Crystals of three elements: Young's modulus, transverse speed of sound and volume per atom

GPAW 26.7.0 was used to calculate Young's modulus, transverse speed of sound and volume per atom at the r2SCAN level for 7 crystals of three elements, and the table reports the values obtained.

\begin{tabular}{lrrrr}
\hline
crystal & structure & Young's modulus (GPa) & transverse speed of sound (km/s) & volume per atom (Å³) \\
\hline
K2BaS2 & P-3m1 & 35.89 & 2.21 & 32.7 \\
LiMgSn & half-Heusler & 39.42 & 1.98 & 21.8 \\
GaAgSe2 & I-42d & 42.23 & 1.66 & 24.9 \\
CsGeCl3 & cubic perovskite & 44.83 & 2.23 & 29.0 \\
NaLi2As & Heusler & 66.48 & 3.14 & 16.5 \\
MgZn2S3 & P3m1 & 77.14 & 2.93 & 20.5 \\
ScNiBi & half-Heusler & 152.98 & 2.66 & 20.0 \\
\hline
\end{tabular}

Crystals with a larger volume per atom mostly have a lower Young's modulus. The tendency does not hold for CsGeCl3 compared with LiMgSn. Although the volume per atom of CsGeCl3 is larger (29.0 Å³ against 21.8 Å³), its Young's modulus, 44.83 GPa, is higher than the 39.42 GPa of LiMgSn. Of all entries, K2BaS2 has the largest volume per atom, 32.7 Å³, and NaLi2As the smallest, 16.5 Å³.